For 11 crystals that contain mercury, the table reports shear modulus, volume per atom and transverse speed of sound. All entries come from PET-OMAD-S calculations run in UPET 0.3.1.

| crystal | shear modulus (GPa) | volume per atom (Å³) | transverse speed of sound (km/s) |
|---|---|---|---|
| Rb2HgSnTe4 (I-42m) | 8.64 | 35.025 | 1.21 |
| Mg2Cd2HgTe5 (R3m) | 10.64 | 33.945 | 1.40 |
| Hg5Te4Se (R3m) | 11.38 | 33.464 | 1.20 |
| ZnHg7Te5Se3 (R3m) | 12.88 | 31.594 | 1.29 |
| ZnBeHgTe3 (P3m1) | 17.81 | 28.037 | 1.66 |
| Hg3SeS2 (P3m1) | 13.86 | 26.453 | 1.33 |
| Hg4SeS3 (P-43m) | 13.83 | 26.174 | 1.34 |
| Ga2HgSe4 (I-4) | 19.40 | 25.294 | 1.78 |
| Zn4Cd2Hg2P4BrCl3 (Fmm2) | 14.43 | 24.662 | 1.69 |
| AlGaHgS4 (I-4) | 23.33 | 22.132 | 2.26 |
| HgPb3F8 (Pm-3m) | 16.95 | 16.269 | 1.43 |

Rb2HgSnTe4 has the largest volume per atom in the table, at 35.025 Å³, and HgPb3F8 the smallest, at 16.269 Å³. In general, a higher shear modulus goes with a smaller volume per atom in this table. ZnBeHgTe3 and Hg4SeS3 run against this tendency: ZnBeHgTe3 has the higher shear modulus of the two (17.81 GPa against 13.83 GPa), yet its volume per atom is larger (28.037 Å³ against 26.174 Å³). Of the entries, 5 contain tellurium. Their mean volume per atom is 32.413 Å³, against 23.497 Å³ for the remainder. Some of these crystals exist only on paper. Calculations of this kind cannot show whether all of them can be made.